The effective hole mass, band gap and effective electron mass of crystals of two elements

Calculations with WC in FLEUR have given us the effective hole mass, band gap and effective electron mass of 7 crystals of two elements, which are set out in the table below. Structural relaxation had already been carried out with PBEsol before these values were calculated. No calculation stands behind the mean atomic mass, which we obtained from the formula of each crystal.

| crystal | hole mass (mₑ) | band gap (eV) | electron mass (mₑ) | mean atomic mass (u) |
|---|---|---|---|---|
| MgTe2 (Pa-3) | 0.60 | 0.99 | 0.4 | 93 |
| MgSe (rock salt) | 0.35 | 1.81 | 0.3 | 52 |
| CsH (CsCl type) | 0.41 | 2.57 | 0.4 | 67 |
| Zr3N4 (I-43d) | 0.72 | 0.78 | 0.4 | 47 |
| BeS (wurtzite) | 0.58 | 3.46 | 0.4 | 21 |
| MgO (rock salt) | 0.85 | 4.63 | 0.3 | 20 |
| Cs2O (R-3m) | 2.33 | 0.99 | 0.4 | 94 |

The band gap and the effective hole mass do not appear to be connected in any clear way for these crystals. The effective hole mass ranges from 0.35 mₑ for MgSe up to 2.33 mₑ for Cs2O.